**Results for point defects in crystals that contain molybdenum: maximum shift of a host atom, outward shift of the neighbours and density of states near the Fermi level**

The table below lists the maximum shift of a host atom, outward shift of the neighbours and density of states near the Fermi level of 10 point defects in crystals that contain molybdenum, calculated with rev-vdW-DF2 in VASP 6.6.1.

```
crystal     crystal structure                                                defect  max. shift of a host atom (Å)  mean outward shift of neighbours (Å)  DOS within 0.4 eV of the Fermi level (states/eV per atom)
TiMoTe4                 P-6m2                          Ti vacancy, cell of 23 atoms                           0.03                                   0.0                                                      0.385
NbW2MoSe8                Pmm2             W vacancy (site 2 of 2), cell of 23 atoms                           0.04                                   0.0                                                      0.634
NbMoSe2S2               P-6m2                          Se vacancy, cell of 23 atoms                           0.05                                   0.0                                                      0.519
NbWMo2Se8                Pmm2            Mo vacancy (site 1 of 2), cell of 23 atoms                           0.05                                   0.0                                                      0.620
Mo2Te3Se               P2_1/m            Te vacancy (site 3 of 3), cell of 23 atoms                           0.12                                   0.1                                                      0.403
ZrMoTe2Se2                 Pm     Se-on-Te antisite (3-fold site), cell of 24 atoms                           0.15                                   0.0                                                      0.504
ReMo3S8                  Pmm2             S vacancy (site 4 of 4), cell of 23 atoms                           0.16                                   0.1                                                      0.240
Mo3SnS8                 P-6m2            Mo vacancy (site 1 of 2), cell of 35 atoms                           0.33                                   0.0                                                      0.166
TaMoSe4                 P-6m2           Se vacancy (next to 3 Ta), cell of 23 atoms                           0.38                                   0.2                                                      0.230
TiWMo2Te8                Pmm2  Te vacancy (next to 1 Mo and 2 Ti), cell of 23 atoms                           0.53                                   0.3                                                      0.265
```

The largest maximum shift of a host atom in the table belongs to the Te vacancy in TiWMo2Te8 (0.53 Å), whereas the smallest maximum shift of a host atom is found for the Ti vacancy in TiMoTe4 (0.03 Å). In general, the outward shift of the neighbours is larger where the maximum shift of a host atom is larger. A counterexample is provided by the Mo vacancy in Mo3SnS8 and the Te vacancy in Mo2Te3Se. The former has the larger maximum shift of a host atom, 0.33 Å as opposed to 0.12 Å, but the smaller outward shift of the neighbours, 0.0 Å as opposed to 0.1 Å. For the rest of the table the mean maximum shift of a host atom is 0.24 Å, whereas for the 3 crystals that contain niobium it is 0.05 Å.